With ABINIT 10.8.3, the densities of states near the Fermi level were computed at the PBE level for 6 crystals of space group Fm-3m, which are collected in the following table. The crystal structures used here had been relaxed beforehand with PBEsol. No calculation is required for the mean atomic mass, which is fixed by the formula.

| crystal | mean atomic mass (u) | DOS within 0.2 eV of the Fermi level (states/eV per atom) |
|---|---|---|
| Ca3In | 58.76 | 0.7 |
| K2TaCl6 | 52.43 | 0.8 |
| Rb2NbCl6 | 52.95 | 0.9 |
| MgNb3 | 75.76 | 1.1 |
| CuPt7 | 178.64 | 1.3 |
| AuPt7 | 195.32 | 1.5 |

A tendency is seen for the density of states near the Fermi level to be higher where the mean atomic mass is higher. One deviation is found for Ca3In and K2TaCl6. The mean atomic mass is 58.76 u for Ca3In and 52.43 u for K2TaCl6, while the density of states near the Fermi level is 0.7 states/eV per atom and 0.8 states/eV per atom, so the density of states near the Fermi level of Ca3In is lower despite its higher mean atomic mass. Of all entries, AuPt7 has the highest density of states near the Fermi level, at 1.5 states/eV per atom, and Ca3In the lowest, at 0.7 states/eV per atom.